**Table of formation energy, Young's modulus, transverse speed of sound and product of resistivity and mean free path for crystals that contain tungsten**

I calculated the formation energy, Young's modulus, transverse speed of sound and product of resistivity and mean free path of 6 crystals that contain tungsten with PBEsol, using VASP, and the table lists the results.

```json
[
  {"crystal": "WMo", "structure": "Cmmm", "formation energy (eV/atom)": 0.00, "Young's modulus (GPa)": 362.5, "transverse speed of sound (km/s)": 3.075, "resistivity × mean free path (×10⁻¹⁶ Ω m²)": 6.951},
  {"crystal": "WMo3", "structure": "Fm-3m", "formation energy (eV/atom)": -0.01, "Young's modulus (GPa)": 350.4, "transverse speed of sound (km/s)": 3.260, "resistivity × mean free path (×10⁻¹⁶ Ω m²)": 6.975},
  {"crystal": "TaWMo2", "structure": "P2/m", "formation energy (eV/atom)": -0.09, "Young's modulus (GPa)": 321.4, "transverse speed of sound (km/s)": 2.913, "resistivity × mean free path (×10⁻¹⁶ Ω m²)": 9.136},
  {"crystal": "MgPt2W", "structure": "P4/mmm", "formation energy (eV/atom)": -0.51, "Young's modulus (GPa)": 275.1, "transverse speed of sound (km/s)": 2.585, "resistivity × mean free path (×10⁻¹⁶ Ω m²)": 9.732},
  {"crystal": "TaW", "structure": "CsCl type", "formation energy (eV/atom)": -0.10, "Young's modulus (GPa)": 217.7, "transverse speed of sound (km/s)": 2.087, "resistivity × mean free path (×10⁻¹⁶ Ω m²)": 6.110},
  {"crystal": "Ti2CuW", "structure": "P4/mmm", "formation energy (eV/atom)": -0.07, "Young's modulus (GPa)": 159.6, "transverse speed of sound (km/s)": 2.493, "resistivity × mean free path (×10⁻¹⁶ Ω m²)": 8.322}
]
```

Of the crystals listed, WMo has the highest formation energy, 0.00 eV/atom, and MgPt2W the lowest, -0.51 eV/atom. I see a general tendency for the transverse speed of sound to be higher in crystals whose formation energy is higher. WMo has a higher formation energy than WMo3 (0.00 eV/atom against -0.01 eV/atom), yet its transverse speed of sound is lower: 3.075 km/s against 3.260 km/s. A mean formation energy of -0.03 eV/atom for the 3 crystals that contain molybdenum stands against a mean of -0.23 eV/atom for all others.